### The longitudinal speed of sound, transverse speed of sound and mean nearest-neighbour distance of crystals that contain germanium

The table below lists the longitudinal speed of sound, transverse speed of sound and mean nearest-neighbour distance of 8 crystals that contain germanium, calculated with PW91 in SIESTA. The mean atomic mass follows from the chemical formula, so it does not depend on the calculations.

| crystal | structure | longitudinal speed of sound (km/s) | transverse speed of sound (km/s) | mean nearest-neighbour distance (Å) | mean atomic mass (u) |
|---|---|---|---|---|---|
| ZrGeO4 | Cmmm | 7.746 | 4.247 | 1.98 | 38.0 |
| Ca3GeN | Pm-3m | 5.983 | 3.586 | 2.61 | 41.4 |
| Ca3GeP | Pm-3m | 5.209 | 3.045 | 2.91 | 44.8 |
| Ge5C3 | P-43m | 6.440 | 4.084 | 2.12 | 49.9 |
| Ca3GeAs | Pm-3m | 4.677 | 2.677 | 2.97 | 53.6 |
| Si3Ge5 | P-43m | 5.936 | 3.624 | 2.45 | 55.9 |
| Ti2Pt2SiGe | P-4m2 | 5.219 | 2.599 | 2.57 | 97.8 |
| LuIn2Ge | P4/mmm | 3.250 | 1.624 | 3.07 | 119.3 |

- The longitudinal speed of sound ranges from 3.250 km/s for LuIn2Ge to 7.746 km/s for ZrGeO4.
- A crystal with a higher longitudinal speed of sound usually has a smaller mean nearest-neighbour distance, with some exceptions.
- One counterexample is Ca3GeN, whose longitudinal speed of sound of 5.983 km/s is higher than that of Si3Ge5 (5.936 km/s). Its mean nearest-neighbour distance of 2.61 Å is nevertheless larger than the 2.45 Å found for Si3Ge5.